The volume per atom and density shown here were calculated for 9 crystals of three elements with UPET 0.3.1 at the PET-MAD-S 1.6 level. The mean atomic mass is not a calculated result. It follows from the chemical formula.

\begin{tabular}{lrrr}
\hline
crystal & volume per atom (Å³) & mean atomic mass (u) & density (g/cm³) \\
\hline
Sc3GaN4 (Pmm2) & 12.776 & 32.6 & 4.2 \\
VGaC2 (P3m1) & 11.938 & 36.2 & 5.0 \\
Hf3Sn3N8 (R-3m) & 13.111 & 71.7 & 9.1 \\
TaVP2 (Pmm2) & 14.530 & 73.5 & 8.4 \\
Ga3In2As5 (I-4m2) & 25.009 & 81.3 & 5.4 \\
HfTiSe4 (I4\_1/amd) & 25.971 & 90.4 & 5.8 \\
In2CdTe4 (Ama2) & 36.282 & 121.8 & 5.6 \\
NbW2Mo (Cmm2) & 16.389 & 139.1 & 14.1 \\
Hg4TeSe3 (Pmm2) & 31.166 & 145.9 & 7.8 \\
\hline
\end{tabular}

The volume per atom ranges from 11.938 Å³ for VGaC2 to 36.282 Å³ for In2CdTe4. Most crystals with a higher mean atomic mass also have a larger volume per atom, with some exceptions. NbW2Mo and HfTiSe4 go against this. NbW2Mo has the higher mean atomic mass (139.1 u against 90.4 u), yet its volume per atom, 16.389 Å³, is smaller than that of HfTiSe4, 25.971 Å³.